## Table of outward shift of the neighbours, maximum shift of a host atom, density of states near the Fermi level and defect formation energy for point defects in crystals that contain nickel

The table lists the outward shift of the neighbours, maximum shift of a host atom, density of states near the Fermi level and defect formation energy of 16 point defects in crystals that contain nickel, calculated with PBEsol in VASP 6.6.1.

| crystal | crystal structure | defect | mean outward shift of neighbours (Å) | max. shift of a host atom (Å) | DOS within 0.4 eV of the Fermi level (states/eV per atom) | defect formation energy (eV) |
|---|---|---|---|---|---|---|
| KNi2Se2 | I4/mmm | Ni-on-Se antisite, cell of 25 atoms | -0.338 | 0.6 | 1.04 | 3.39 |
| Co2NiSi6 | P-3m1 | Si vacancy (next to 3 Co, 1 Ni and 6 Si), cell of 35 atoms | -0.009 | 0.1 | 0.30 | 2.54 |
| Co3NiSi8 | R-3m | Si vacancy (site 4 of 4), cell of 35 atoms | -0.023 | 0.1 | 0.30 | 2.31 |
| CoNi | R-3m | Co vacancy, cell of 31 atoms | -0.027 | 0.0 | 1.24 | 1.81 |
| TiNiSi2 | Pmmn | Ti vacancy, cell of 31 atoms | -0.104 | 0.3 | 0.47 | 1.79 |
| TlNi2Se2 | I4/mmm | Se-on-Ni antisite, cell of 25 atoms | 0.440 | 0.6 | 0.78 | 1.39 |
| CoNiSi4 | P4/mmm | Co-on-Si antisite, cell of 24 atoms | -0.014 | 0.0 | 0.37 | 1.38 |
| NiIrSi2 | Pmm2 | Ni-on-Si antisite (next to 2 Ir, 4 Ni and 6 Si), cell of 32 atoms | -0.016 | 0.2 | 0.39 | 1.30 |
| Ti2NiMo | Heusler | Ti-on-Ni antisite, cell of 32 atoms | 0.063 | 0.1 | 0.77 | 1.25 |
| Fe2CoNi | P4/mmm | Fe vacancy, cell of 31 atoms | -0.064 | 0.2 | 0.92 | 1.15 |
| NiS2 | Pa-3 | Ni vacancy, cell of 23 atoms | 0.046 | 0.1 | 0.67 | 1.06 |
| HfNi5 | F-43m | Hf-on-Ni antisite (16-fold site), cell of 24 atoms | 0.031 | 0.1 | 0.85 | 0.72 |
| Ni3N | P6_322 | N vacancy, cell of 23 atoms | -0.047 | 0.1 | 1.00 | 0.69 |
| CoNi3Si8 | Pm-3m | Ni-on-Si antisite, cell of 24 atoms | 0.082 | 0.1 | 0.32 | 0.51 |
| Al5Ni2 | C2/m | Al vacancy (next to 8 Al and 5 Ni), cell of 27 atoms | -0.048 | 0.5 | 0.36 | 0.38 |
| NiTeSe | P3m1 | Se-on-Te antisite, cell of 27 atoms | -0.045 | 0.1 | 0.48 | -0.03 |

Defect formation energy does not follow outward shift of the neighbours in any clear way across these crystals. Defect formation energy ranges from -0.03 eV for the Se-on-Te antisite in NiTeSe to 3.39 eV for the Ni-on-Se antisite in KNi2Se2.